Calculations with PET-OMAD-S, run in UPET, supply the Debye temperature, elastic constant C13 and heat capacity at 300 K of the 16 crystals of space group I-4m2 in the table.

```
crystal,elastic Debye temperature (K),C13 (GPa),isobaric heat capacity at 300 K (J/(K·mol of atoms))
ZnHg2Te3,150.0,38,24.54
ZnCd2Te3,178.1,36,24.31
Mg2ZnTe3,190.6,33,23.74
MgZn2Te3,203.8,36,24.03
GaIn2Sb3,205.6,35,24.18
In3As2N,254.3,58,23.02
Ga2BSbAs2,317.3,52,22.37
Ga3As2N,359.5,67,22.52
Ge5C,361.6,62,22.01
Al2GaAsP2,413.4,58,21.67
TiNiRuSi2,432.9,133,21.90
Al3As2N,443.6,72,21.08
Al2GaP3,465.6,62,21.17
ZrNiRuSi2,475.3,129,22.02
Si5C,642.1,83,18.82
Al3PN2,677.9,119,17.87
```

As a rule, the crystals with the higher heat capacity at 300 K show the lower Debye temperature. ZrNiRuSi2 and Al2GaAsP2 run against this trend: ZrNiRuSi2 has the higher heat capacity at 300 K (22.02 J/(K·mol of atoms) against 21.67 J/(K·mol of atoms)), yet its Debye temperature is higher, 475.3 K against 413.4 K.

Another pair runs against the tendency. Although GaIn2Sb3 shows the higher heat capacity at 300 K (24.18 J/(K·mol of atoms), compared with 23.74 J/(K·mol of atoms) for Mg2ZnTe3), its Debye temperature of 205.6 K is higher than that of Mg2ZnTe3 (190.6 K). Of the crystals in the table, 4 contain tellurium. Their mean heat capacity at 300 K is 24.16 J/(K·mol of atoms), against 21.55 J/(K·mol of atoms) for the remainder.